Using r2SCAN in the unnamed code, we calculated the static permittivity and lattice parameter c of 16 crystals of space group Cc, and the results are collected in the table below.

| crystal | static relative permittivity | c (Å) |
|---|---|---|
| Ca2MgN2 | 15.9 | 6.23 |
| In2Se3 | 13.2 | 7.75 |
| In2SeS2 | 11.7 | 7.48 |
| Ge2SiN4 | 10.2 | 5.78 |
| ZnBeCdTe3 | 10.2 | 7.48 |
| Ga2S3 | 9.3 | 7.06 |
| TiGeN2O | 8.8 | 5.24 |
| MgCd2Se3 | 8.7 | 7.44 |
| Ga2TeSeS | 8.6 | 7.22 |
| MgZnTeSe | 8.6 | 7.34 |
| GaInTeS2 | 8.5 | 7.23 |
| AlGaTeS2 | 7.9 | 7.16 |
| MgZnSeS | 7.7 | 6.89 |
| Ca2MgTe3 | 6.6 | 8.29 |
| Ca2MgSe3 | 6.4 | 7.66 |
| Ca2MgS3 | 6.2 | 7.32 |

As far as this table goes, the static permittivity and the lattice parameter c seem to be unrelated.